### Table of density of states near the Fermi level and surface energy for films that contain copper

Density of states near the Fermi level and surface energy were calculated for 13 films that contain copper with PBE in CP2K 2026.2 and are collected below.

```json
[
  {"crystal": "NiCu(110)", "crystal structure": "CsCl type", "film": "4.0 Å", "DOS within 0.2 eV of the Fermi level (states/eV per atom)": 1.498, "surface energy (J/m²)": 1.66},
  {"crystal": "Al3NiCuIr(110)", "crystal structure": "P4mm", "film": "8.4 Å", "DOS within 0.2 eV of the Fermi level (states/eV per atom)": 0.397, "surface energy (J/m²)": 1.46},
  {"crystal": "LiCuSn2(11-20)", "crystal structure": "P-3m1", "film": "6.4 Å", "DOS within 0.2 eV of the Fermi level (states/eV per atom)": 0.437, "surface energy (J/m²)": 0.67},
  {"crystal": "Cu2GeSe3(010)", "crystal structure": "Imm2", "film": "5.9 Å", "DOS within 0.2 eV of the Fermi level (states/eV per atom)": 0.258, "surface energy (J/m²)": 0.26},
  {"crystal": "Al3NiCu(11-20)", "crystal structure": "P3m1", "film": "6.2 Å", "DOS within 0.2 eV of the Fermi level (states/eV per atom)": 0.367, "surface energy (J/m²)": 1.37},
  {"crystal": "Al4Cu3(100)", "crystal structure": "C2/m", "film": "13.0 Å", "DOS within 0.2 eV of the Fermi level (states/eV per atom)": 0.343, "surface energy (J/m²)": 1.04},
  {"crystal": "AlNiCu(010)", "crystal structure": "Cm", "film": "4.1 Å", "DOS within 0.2 eV of the Fermi level (states/eV per atom)": 0.840, "surface energy (J/m²)": 1.77},
  {"crystal": "Al3Ni2Cu2(001)", "crystal structure": "C2/m", "film": "5.9 Å", "DOS within 0.2 eV of the Fermi level (states/eV per atom)": 0.525, "surface energy (J/m²)": 1.76},
  {"crystal": "Cu2Pd5(100)", "crystal structure": "C2/m", "film": "10.9 Å", "DOS within 0.2 eV of the Fermi level (states/eV per atom)": 1.388, "surface energy (J/m²)": 1.53},
  {"crystal": "TiAl2Cu(100)", "crystal structure": "Imm2", "film": "4.1 Å", "DOS within 0.2 eV of the Fermi level (states/eV per atom)": 1.189, "surface energy (J/m²)": 1.51},
  {"crystal": "TiAl4Cu(100)", "crystal structure": "P4/nmm", "film": "8.1 Å", "DOS within 0.2 eV of the Fermi level (states/eV per atom)": 0.505, "surface energy (J/m²)": 0.62},
  {"crystal": "Ni3CuSn2(11-20)", "crystal structure": "P-6m2", "film": "8.6 Å", "DOS within 0.2 eV of the Fermi level (states/eV per atom)": 0.619, "surface energy (J/m²)": 0.68},
  {"crystal": "TiCu(001)", "crystal structure": "P4/nmm", "film": "17.8 Å", "DOS within 0.2 eV of the Fermi level (states/eV per atom)": 0.974, "surface energy (J/m²)": 2.55}
]
```

Range of surface energy: from 0.26 J/m² for Cu2GeSe3(010) to 2.55 J/m² for TiCu(001). Where the density of states near the Fermi level is higher, the surface energy is mostly higher too.

Counterexample: density of states near the Fermi level of NiCu(110) is higher than that of TiCu(001) (1.498 states/eV per atom, 0.974 states/eV per atom), yet the surface energy of NiCu(110) is lower (1.66 J/m², 2.55 J/m²). One more deviation concerns Cu2Pd5(100) and AlNiCu(010). Of the two, Cu2Pd5(100) has the higher density of states near the Fermi level, 1.388 states/eV per atom to 0.840 states/eV per atom. Its surface energy (1.53 J/m²) is nevertheless lower than that of AlNiCu(010) (1.77 J/m²).